# Computed formation energy and maximum zone-centre phonon frequency without LO shift across crystals of three elements

This table holds calculated formation energy and maximum zone-centre phonon frequency without LO shift for 19 crystals of three elements. The method was PET-OMAD-S, and the program was UPET.

| crystal | formation energy (eV/atom) | max. phonon at Γ, no LO shift (cm⁻¹) |
|---|---|---|
| Zn5SeS4 (R3m) | -0.791 | 337 |
| Li2HCl (P4/mbm) | -0.901 | 890 |
| Li2AgPb (F-43m) | -0.282 | 302 |
| Si5Sn2Pb (Cmm2) | 0.213 | 425 |
| NbPdSi (Pnma) | -0.770 | 378 |
| PtMoSi (I4mm) | -0.299 | 327 |
| KYAg10 (P6/mmm) | -0.021 | 231 |
| LiIn2Ge (F-43m) | -0.028 | 193 |
| TaNbB2 (P4/mmm) | -0.612 | 619 |
| TaWGe4 (Cmmm) | -0.132 | 234 |
| V6GeSn (P-6m2) | -0.125 | 322 |
| CsYSe2 (R-3m) | -1.764 | 207 |
| Mg4PI5 (P-62m) | -0.932 | 382 |
| Sc7InN8 (C2/m) | -1.800 | 624 |
| K4Sb3Br3 (Cm) | -0.956 | 201 |
| TaMoN2 (P-3m1) | -0.862 | 554 |
| Si7SnC8 (R3m) | -0.067 | 896 |
| MgZn2Se3 (I-4m2) | -0.842 | 315 |
| CdPb3Te4 (R-3m) | -0.343 | 118 |

The formation energy spans from -1.800 eV/atom for Sc7InN8 to 0.213 eV/atom for Si5Sn2Pb. In this set, the maximum zone-centre phonon frequency without LO shift does not follow the formation energy. Among the 3 crystals that contain tin, the mean formation energy is 0.007 eV/atom. Among the others it is -0.708 eV/atom.